Crystals that contain nitrogen: elastic constant C44, Young's modulus, volume per atom and elastic constant C13

Listed below are the elastic constant C44, Young's modulus, volume per atom and elastic constant C13 of 14 crystals that contain nitrogen. The numbers come from calculations with MACE-MPA-0 as the method and MACE 0.3.16 as the code.

| crystal | structure | C44 (GPa) | Young's modulus (GPa) | volume per atom (Å³) | C13 (GPa) |
|---|---|---|---|---|---|
| CrW2MoN4 | P-3m1 | 183.4 | 484.34 | 9.7 | 256.02 |
| ZrHfTaN3 | P-3m1 | 136.0 | 274.88 | 11.6 | 239.61 |
| Hf3Nb2MoN6 | P-3m1 | 143.0 | 255.16 | 11.3 | 214.22 |
| Ti2NbVN4 | R3m | 171.2 | 320.00 | 9.7 | 199.55 |
| HfCrAlN3 | I4mm | 106.5 | 291.78 | 9.9 | 166.71 |
| HfWN2 | P-6 | 85.1 | 139.78 | 11.5 | 147.47 |
| TiAlN2 | P-4m2 | 83.3 | 199.15 | 11.3 | 142.11 |
| TiVCN | P4mm | 137.3 | 408.26 | 9.4 | 120.71 |
| Hf2InN | P6_3/mmc | 85.5 | 202.08 | 16.8 | 119.54 |
| HfGeN2 | P4/mmm | 16.2 | 140.08 | 11.9 | 96.47 |
| YAlN2 | R-3m | 102.0 | 235.20 | 11.5 | 82.52 |
| In6Sb2P3N | P3m1 | 13.7 | 40.56 | 27.5 | 41.47 |
| Ga2In2Sb3N | R3m | 15.2 | 49.48 | 27.7 | 33.49 |
| CsYCdN2 | P-4m2 | 5.5 | 48.31 | 25.4 | 16.75 |

As a rule, where the Young's modulus is higher, the volume per atom is smaller. Compare ZrHfTaN3 with TiAlN2: although ZrHfTaN3 has the higher Young's modulus, 274.88 GPa as opposed to 199.15 GPa, its volume per atom (11.6 Å³) is larger than that of TiAlN2 (11.3 Å³). The tendency is broken by Hf2InN and HfWN2 as well. Here the higher Young's modulus belongs to Hf2InN, 202.08 GPa as opposed to 139.78 GPa, whereas the volume per atom is larger for Hf2InN (16.8 Å³) than for HfWN2 (11.5 Å³). Splitting the table into the 3 crystals that contain indium and the rest gives mean volume per atom values of 24.0 Å³ and 12.1 Å³.